### Change in volume per atom and distance to the site's neighbours for a set of point defects in crystals that contain aluminium

This table holds the change in volume per atom and distance to the site's neighbours that I calculated for 16 point defects in crystals that contain aluminium. The calculations were done with MACE-MPA-0 in MACE.

| crystal | crystal structure | defect | change in volume (%) | mean distance to neighbours (Å) |
|---|---|---|---|---|
| Al4Co2AgRu | R-3m | Au-doped, cell of 32 atoms | 2.2 | 2.83 |
| LaYAl2O6 | R32 | Ba-doped, cell of 40 atoms | 2.1 | 2.60 |
| Al2Cu | I4/mcm | 3.12% Sb | 1.5 | 3.04 |
| AlGaO3 | R32 | 4.17% F | 1.0 | 2.10 |
| AlIn5N6 | R3 | 16.7% O | 0.9 | 2.22 |
| GaAlAs2 | I-4m2 | Sn-doped, cell of 32 atoms | 0.9 | 2.63 |
| AlGa2N3 | Cmc2_1 | Ge-doped, cell of 24 atoms | 0.7 | 1.90 |
| Al5GaP6 | Cm | Se-doped, cell of 36 atoms | 0.4 | 2.55 |
| AlNi | CsCl type | 3.12% Ga | 0.1 | 2.51 |
| Al6Cu2Ru | P-3m1 | Pd-doped, cell of 36 atoms | 0.1 | 2.57 |
| Al5Sb2As2P | Cm | Te-doped, cell of 30 atoms | -0.2 | 2.72 |
| AlInAsP | R3m | S-doped, +3% biaxial strain in the (0001) plane, cell of 28 atoms | -0.3 | 2.63 |
| Al4RhRu3 | Im-3m | Ni-doped, cell of 32 atoms | -0.5 | 2.60 |
| Al3InC3 | P-6m2 | 4.76% N | -0.6 | 2.06 |
| TiAl | P4/mmm | Ge-doped, cell of 32 atoms | -0.6 | 2.83 |
| AlGa2InP4 | P-4m2 | O-doped, cell of 32 atoms | -1.5 | 2.37 |

The distance to the site's neighbours and the change in volume per atom do not appear to be related in any clear way here. Among the entries, 4 crystals contain phosphorus. Their mean change in volume per atom comes to -0.4 %, while the remaining crystals give 0.7 %. I obtain almost equal distances to the site's neighbours for AlGaO3 with 4.17% F and Al3InC3 with 4.76% N, 2.10 Å and 2.06 Å, yet a change in volume per atom of 1.0 % for AlGaO3 with 4.17% F and -0.6 % for Al3InC3 with 4.76% N. I find the largest change in volume per atom for Au-doped Al4Co2AgRu (2.2 %) and the smallest for O-doped AlGa2InP4 (-1.5 %).